## Maximum atomic spin moment and mean nearest-neighbour distance of sheets that contain vanadium

Below are maximum atomic spin moment and mean nearest-neighbour distance of 12 sheets that contain vanadium, calculated with PBE using Quantum ESPRESSO.

\begin{tabular}{lrr}
\hline
crystal & max. spin moment of an atom (μB) & mean nearest-neighbour distance (Å) \\
\hline
VO2 & 0.48 & 1.94 \\
VCr3Br4O4 & 2.47 & 2.15 \\
VBrO & 1.52 & 2.15 \\
VCrBr2O2 & 2.48 & 2.15 \\
V3CrBr4O4 & 2.53 & 2.15 \\
NbVS4 & 1.04 & 2.41 \\
VWSe4 & 0.44 & 2.52 \\
VRhGe2Te6 & 1.92 & 2.62 \\
HfVTe2Se2 & 1.40 & 2.64 \\
VRhGeSnTe6 & 1.92 & 2.68 \\
VRhSn2Te6 & 1.94 & 2.74 \\
ScVTe10 & 1.13 & 2.85 \\
\hline
\end{tabular}

There is no clear relation between the maximum atomic spin moment and the mean nearest-neighbour distance in this table. Split the table: the 3 crystals that contain chromium average 2.49 μB in maximum atomic spin moment, the others 1.31 μB.